**Surface energy, band gap and mean nearest-neighbour distance of films with (11-20) faces**

Below, the table shows the surface energy, band gap and mean nearest-neighbour distance of 12 films with (11-20) faces, as we calculate them with LDA in GPAW.

| crystal | crystal structure | film | surface energy (J/m²) | band gap (eV) | mean nearest-neighbour distance (Å) |
|---|---|---|---|---|---|
| TlPb(11-20) | R-3m | 10.3 Å | 0.488 | 0.000 | 3.27 |
| Ba2PCl(11-20) | R-3m | 11.4 Å | 0.713 | 0.645 | 3.07 |
| AuSn(11-20) | NiAs type | 4.3 Å | 0.757 | 0.000 | 2.71 |
| Ge2SnTe2Se(11-20) | P3m1 | 8.3 Å | 0.421 | 0.539 | 2.69 |
| InAs(11-20) | wurtzite | 8.5 Å | 0.572 | 1.057 | 2.58 |
| BaCuP(11-20) | P6_3/mmc | 6.1 Å | 0.916 | 0.380 | 2.53 |
| ZnCu(11-20) | R-3m | 3.9 Å | 1.684 | 0.000 | 2.47 |
| AlP(11-20) | NiAs type | 8.9 Å | 1.216 | 0.000 | 2.41 |
| KScO2(11-20) | R-3m | 7.9 Å | 1.333 | 2.671 | 2.17 |
| WN(11-20) | WC type | 4.3 Å | 2.429 | 0.000 | 2.07 |
| AlBAs2(11-20) | R3m | 5.5 Å | 0.729 | 0.445 | 2.07 |
| MgGeO3(11-20) | R-3 | 7.4 Å | 1.752 | 2.705 | 1.87 |

The mean nearest-neighbour distance and the surface energy mostly move in opposite directions: a larger mean nearest-neighbour distance usually comes with a lower surface energy. ZnCu(11-20) does not follow this trend. Its mean nearest-neighbour distance is larger than that of AlBAs2(11-20) (2.47 Å against 2.07 Å), but its surface energy is higher (1.684 J/m² against 0.729 J/m²).

Likewise, Ba2PCl(11-20) does not follow the tendency when we compare it with Ge2SnTe2Se(11-20). Its mean nearest-neighbour distance is larger, 3.07 Å against 2.69 Å, but its surface energy is higher, 0.713 J/m² against 0.421 J/m². The highest surface energy we find is that of WN(11-20), 2.429 J/m², and the lowest surface energy is that of Ge2SnTe2Se(11-20), 0.421 J/m².